The table lists minimum direct gap, ionisation energy and electron affinity for 12 films with (11-20) faces, all calculated at the HSE06@PBE level with GPAW 26.7.0. Geometries come from an earlier relaxation with LDA.

```
crystal           crystal structure    film  minimum direct gap (eV)  ionisation energy (eV)  electron affinity (eV)
K2ICl(11-20)                   R-3m   9.1 Å                    4.699                    6.03                   1.335
Zn4SeS3(11-20)                 P3m1   5.7 Å                    3.844                    6.83                   2.993
Zn2TeSe(11-20)                 P3m1   4.1 Å                    3.685                    6.34                   2.659
Zn2CdSe3(11-20)                P3m1   4.0 Å                    3.187                    6.36                   3.176
Al2AsP(11-20)                  P3m1   3.9 Å                    3.030                    6.30                   3.433
ZnTe(11-20)                wurtzite   6.4 Å                    3.017                    5.92                   3.266
Li2NbBiO6(11-20)                R-3   7.7 Å                    2.654                    8.30                   5.643
ZnSiN2(11-20)                   R3m   9.1 Å                    2.581                    6.30                   3.718
NaYAsBr(11-20)                  R3m  16.5 Å                    2.375                    4.58                   2.260
GaBP2(11-20)                    R3m   7.0 Å                    1.831                    5.77                   4.326
Pb2SeS(11-20)                   R3m   8.4 Å                    1.690                    4.94                   3.278
Ba2PCl(11-20)                  R-3m   6.8 Å                    1.291                    3.29                   2.059
```

In general, minimum direct gap and ionisation energy go up together here, with a few departures. K2ICl(11-20) and Li2NbBiO6(11-20) go against this: K2ICl(11-20) has the larger minimum direct gap (4.699 eV against 2.654 eV), yet its ionisation energy is lower, 6.03 eV against 8.30 eV. Between Ba2PCl(11-20) (1.291 eV) and K2ICl(11-20) (4.699 eV) lies the whole spread of minimum direct gap in this table.